Calculated volume per atom and minimum direct gap of crystals that contain zinc

The table lists the volume per atom and minimum direct gap of 13 crystals that contain zinc, calculated with r2SCAN in VASP.

```
crystal     structure  volume per atom (Å³)  minimum direct gap (eV)
MgZn4O5          R-3m                  9.66                     2.05
Zn2Hg2SeS3       P3m1                 23.56                     0.59
Ba2ZnMoO6       Fm-3m                 13.37                     2.70
ZnIn4As4S         R3m                 26.92                     0.20
ZrZnN2           P3m1                 12.31                     3.10
Ca5ZnO6          P2/m                 13.17                     3.97
ZnSnTeSe         P3m1                 33.23                     1.11
Zn6TeSe3S2       P3m1                 22.58                     0.82
ZnGa2Se4          I-4                 24.19                     2.02
MgZn2O3        P6_3mc                 11.85                     1.87
ZnCd2HgTe4       P3m1                 33.64                     0.66
K4ZnSb2        C222_1                 39.22                     1.44
Zn3TeS2         I-4m2                 22.33                     1.67
```

In most cases the volume per atom is smaller where the minimum direct gap is larger. K4ZnSb2 deviates from this trend: its minimum direct gap (1.44 eV) exceeds that of Zn2Hg2SeS3 (0.59 eV), yet its volume per atom (39.22 Å³) is larger than that of Zn2Hg2SeS3 (23.56 Å³). A further deviation occurs for Ba2ZnMoO6 and MgZn2O3. With minimum direct gap values of 2.70 eV and 1.87 eV, Ba2ZnMoO6 has the larger minimum direct gap, yet its volume per atom (13.37 Å³) is larger than that of MgZn2O3 (11.85 Å³).